Overview of minimum optical phonon frequency and lattice parameter a in crystals with the half-Heusler structure

Below are the minimum optical phonon frequency and lattice parameter a of 13 crystals with the half-Heusler structure. Every value was computed with r2SCAN using VASP 6.6.1.

| crystal | min. optical phonon at Γ (cm⁻¹) | a (Å) |
|---|---|---|
| YAlAu | 132.29 | 6.579 |
| MgAgSb | 133.60 | 6.507 |
| YPdSn | 121.81 | 6.617 |
| LuNiP | 204.73 | 5.833 |
| HfAlPd | 165.27 | 6.172 |
| ZrCoBi | 176.75 | 6.185 |
| YInPd | 109.07 | 6.649 |
| CoMoSi | 263.40 | 5.517 |
| VFeBi | 194.04 | 5.894 |
| MgCuSb | 165.88 | 6.186 |
| CaHgBi | 80.52 | 7.229 |
| PtIrSi | 189.43 | 5.643 |
| MgHgSb | 86.20 | 6.850 |

Broadly speaking, crystals whose minimum optical phonon frequency is higher mostly have a smaller lattice parameter a. Comparing LuNiP and PtIrSi shows an exception. The minimum optical phonon frequency is higher for LuNiP (204.73 cm⁻¹) than for PtIrSi (189.43 cm⁻¹). The lattice parameter a, however, is larger for LuNiP (5.833 Å) than for PtIrSi (5.643 Å). In this set, CoMoSi has the smallest lattice parameter a, at 5.517 Å, and CaHgBi the largest lattice parameter a, at 7.229 Å.